Distance to the site's neighbours, change in volume per atom and substitution energy across copper-doped crystals

6 copper-doped crystals listed. Their distance to the site's neighbours, change in volume per atom and substitution energy were calculated with PBE+D3(BJ), run in the unnamed code.

| crystal | crystal structure | defect | mean distance to neighbours (Å) | change in volume (%) | substitution energy (eV) |
|---|---|---|---|---|---|
| MgZnH4O4 | C2/m | Cu-doped, cell of 40 atoms | 2.133 | −0.36 | 5.448 |
| PdS2 | Pbca | Cu-doped, cell of 24 atoms | 2.352 | −3.93 | 0.615 |
| SnO | P4/nmm | Cu-doped, −0.75% biaxial strain in the (001) plane, cell of 32 atoms | 1.971 | −0.14 | 2.239 |
| PbI2 | P6_3mc | Cu-doped, cell of 24 atoms | 2.928 | −3.08 | 2.425 |
| ZnIn2S4 | P6_3mc | Cu-doped, cell of 42 atoms | 2.309 | −0.51 | 1.790 |
| CdCl2 | P-4m2 | Cu-doped, cell of 24 atoms | 2.256 | −2.22 | 2.238 |

Where the distance to the site's neighbours is larger, the change in volume per atom is mostly smaller. One case that does not fit: Cu-doped PbI2 against Cu-doped PdS2. The distance to the site's neighbours of Cu-doped PbI2 is larger (2.928 Å against 2.352 Å). Its change in volume per atom is larger (−3.08 % against −3.93 %). For distance to the site's neighbours, Cu-doped PbI2 is at the top with 2.928 Å and Cu-doped SnO at the bottom with 1.971 Å. Only neutral defects are considered. Atoms are exchanged with the pure elements.